### Comparing mean nearest-neighbour distance and density in crystals that contain antimony

Using CP2K 2026.2 with LDA, the mean nearest-neighbour distance and density were calculated for 13 crystals that contain antimony. The table below shows what came out. The mean atomic mass in the table comes from the formula of each crystal, not from the calculations.

| crystal | structure | mean nearest-neighbour distance (Å) | density (g/cm³) | mean atomic mass (u) |
|---|---|---|---|---|
| MgSb | Pbca | 2.81 | 4.374 | 73.03 |
| Al3GaSb2As2 | P3m1 | 2.49 | 4.479 | 68.00 |
| GeSnSb8Te14 | P2/m | 3.01 | 6.665 | 122.99 |
| SnSb | Pmma | 3.02 | 7.367 | 120.23 |
| Ga4InSbAs4 | R3m | 2.47 | 5.542 | 81.52 |
| In4SbAsP2 | Cm | 2.57 | 5.396 | 89.74 |
| Al4Sb3P | Cmmm | 2.77 | 5.278 | 63.02 |
| In4BiSbP2 | R3m | 2.61 | 5.939 | 106.50 |
| BiSbS3 | R3m | 2.73 | 6.013 | 85.38 |
| Cs2AgSbCl6 | Fm-3m | 2.81 | 4.147 | 70.81 |
| Al2In2SbAs3 | R3m | 2.52 | 4.969 | 78.77 |
| GeSb4Te7 | P-3m1 | 3.00 | 6.632 | 121.07 |
| ScInGe2Sb2Te8 | R3m | 2.90 | 6.487 | 112.10 |

Of all the crystals in the table, SnSb has the highest density, at 7.367 g/cm³, and Cs2AgSbCl6 has the lowest density, at 4.147 g/cm³. Comparing any two crystals in the table, the one with the higher mean atomic mass will usually have the higher density too. This is a general pattern rather than a rule without exceptions.

MgSb does not follow this pattern. Its mean atomic mass of 73.03 u is higher than the 63.02 u of Al4Sb3P, yet its density, 4.374 g/cm³, is lower than that of Al4Sb3P (5.278 g/cm³). Although the atoms in MgSb are heavier than those in Al4Sb3P, MgSb is still the less dense of the two. This follows from density being the mean atomic mass divided by the volume per atom: in MgSb each atom takes up 27.7 Å³, compared with 19.8 Å³.